Crystals of space group R-3m that contain copper: mean nearest-neighbour distance and density

This table brings together 17 crystals of space group R-3m that contain copper and their mean nearest-neighbour distance and density. The numbers come from SevenNet-0 calculations run in SevenNet 0.13.0. Keep in mind that the mean atomic mass column is taken from the formula, not from the calculations.

\begin{tabular}{lrrr}
\hline
crystal & mean nearest-neighbour distance (Å) & mean atomic mass (u) & density (g/cm³) \\
\hline
LaCuO2 & 1.9744 & 58.61 & 5.32 \\
CuRhO2 & 1.9061 & 49.61 & 6.75 \\
GaCuF4 & 2.0612 & 34.88 & 5.12 \\
CuAuO2 & 1.9154 & 73.13 & 8.66 \\
CoCu & 2.4920 & 61.24 & 8.90 \\
TiCr3Cu2S8 & 2.3072 & 41.96 & 4.01 \\
NiCu5O8 & 1.9416 & 36.03 & 5.83 \\
Na5CuSb2 & 2.9306 & 52.75 & 3.32 \\
CuBiTe2 & 2.9277 & 131.93 & 8.08 \\
CuSbS2 & 2.6261 & 62.36 & 5.43 \\
Cu3Ir & 2.5950 & 95.71 & 12.26 \\
Co3Cu & 2.4939 & 60.09 & 8.96 \\
TlCuF4 & 2.0807 & 57.32 & 7.00 \\
CuPtO2 & 1.9485 & 72.66 & 10.94 \\
CuPt & 2.6690 & 129.31 & 15.29 \\
CoCu5S8 & 2.2566 & 45.22 & 4.58 \\
Er2Al3Cu & 2.8367 & 79.84 & 6.99 \\
\hline
\end{tabular}

No crystal here goes above the density of CuPt, which is 15.29 g/cm³, or below that of Na5CuSb2, which is 3.32 g/cm³. If you sort the crystals by mean atomic mass, the density generally climbs along with it, if not at every single step. Not all crystals follow this pattern. The mean atomic mass is higher for Er2Al3Cu (79.84 u) than for Co3Cu (60.09 u), whereas the density of Er2Al3Cu (6.99 g/cm³) is lower than that of Co3Cu (8.96 g/cm³). The heavier atoms of Er2Al3Cu would suggest a higher density, yet it is less dense than Co3Cu. The explanation lies in the volume per atom: 19.0 Å³ for Er2Al3Cu and 11.1 Å³ for Co3Cu. As density is mean atomic mass over volume per atom, the larger volume decides the outcome. If we split the table, the 3 crystals that contain sulfur come to a mean density of 4.67 g/cm³, against 8.10 g/cm³ for all others.